Calculated minimum optical phonon frequency, density and maximum zone-centre phonon frequency without LO shift of crystals of three elements

Using VASP 6.6.1 at the optPBE-vdW level, we obtain the minimum optical phonon frequency, density and maximum zone-centre phonon frequency without LO shift for 13 crystals of three elements. The table below summarizes them.

<table>
<tr><th>crystal</th><th>structure</th><th>min. optical phonon at Γ (cm⁻¹)</th><th>density (g/cm³)</th><th>max. phonon at Γ, no LO shift (cm⁻¹)</th></tr>
<tr><td>NbAlO4</td><td>P2_12_12</td><td>123.8</td><td>4.872</td><td>803.02</td></tr>
<tr><td>Mg2TaN3</td><td>C2/m</td><td>28.6</td><td>7.087</td><td>698.94</td></tr>
<tr><td>SrSiO3</td><td>cubic perovskite</td><td>242.2</td><td>5.359</td><td>595.25</td></tr>
<tr><td>SnPb3O6</td><td>R3</td><td>81.6</td><td>8.087</td><td>549.50</td></tr>
<tr><td>SiPbO3</td><td>cubic perovskite</td><td>115.4</td><td>8.887</td><td>527.67</td></tr>
<tr><td>AlWS4</td><td>Cmmm</td><td>−143.8</td><td>4.816</td><td>422.92</td></tr>
<tr><td>NaAlTe2</td><td>I-42d</td><td>38.2</td><td>3.668</td><td>315.60</td></tr>
<tr><td>AlAuTe2</td><td>I-42d</td><td>10.4</td><td>6.364</td><td>294.25</td></tr>
<tr><td>Sc2TeSe2</td><td>R3m</td><td>55.6</td><td>4.663</td><td>267.78</td></tr>
<tr><td>Ga2TeSe2</td><td>R3m</td><td>−69.0</td><td>5.647</td><td>217.52</td></tr>
<tr><td>CsBaBr3</td><td>Pnma</td><td>15.7</td><td>4.045</td><td>144.03</td></tr>
<tr><td>GeBi2Te4</td><td>R-3m</td><td>20.1</td><td>6.954</td><td>143.04</td></tr>
<tr><td>Sn3Te2Se</td><td>P-3m1</td><td>−38.6</td><td>6.002</td><td>134.16</td></tr>
</table>

SiPbO3 shows the highest density in the table (8.887 g/cm³), while NaAlTe2 shows the lowest (3.668 g/cm³). Knowing the maximum zone-centre phonon frequency without LO shift of a crystal in this table tells little about its density. The mean density is 4.930 g/cm³ among the 4 crystals that contain aluminium and 6.303 g/cm³ among the others. For CsBaBr3 the maximum zone-centre phonon frequency without LO shift is 144.03 cm⁻¹, for GeBi2Te4 it is 143.04 cm⁻¹, almost the same. The density, in contrast, differs clearly: 4.045 g/cm³ and 6.954 g/cm³. A minus sign in front of a phonon frequency marks it as imaginary. The structure that yields it does not remain stable in this form.